PBEsol calculations in GPAW 26.7.0 supply the elastic constant C12, Debye temperature and effective hole mass for the 9 crystals that contain caesium of this table.

| crystal | C12 (GPa) | elastic Debye temperature (K) | hole mass (mₑ) |
|---|---|---|---|
| CsBe4P3 (P4/mmm) | 9.5 | 471 | 0.3 |
| CsMg4P3 (P4/mmm) | 16.2 | 317 | 1.2 |
| CsScSe2 (R-3m) | 21.8 | 248 | 0.4 |
| CsTiTlH6 (P3m1) | 10.7 | 205 | 2.1 |
| CsAlF4 (I-4m2) | 12.6 | 176 | 5.0 |
| Cs2CdPbBr6 (Fm-3m) | 13.3 | 142 | 0.5 |
| Cs5Sr2Sb3 (I4/mmm) | 10.6 | 132 | 0.6 |
| Cs2CdPbI6 (Fm-3m) | 10.8 | 117 | 0.5 |
| CsI (rock salt) | 2.6 | 94 | 1.1 |

In this table, the effective hole mass and the Debye temperature show no clear relation. CsAlF4 has the largest effective hole mass in the table (5.0 mₑ). The smallest belongs to CsBe4P3 (0.3 mₑ).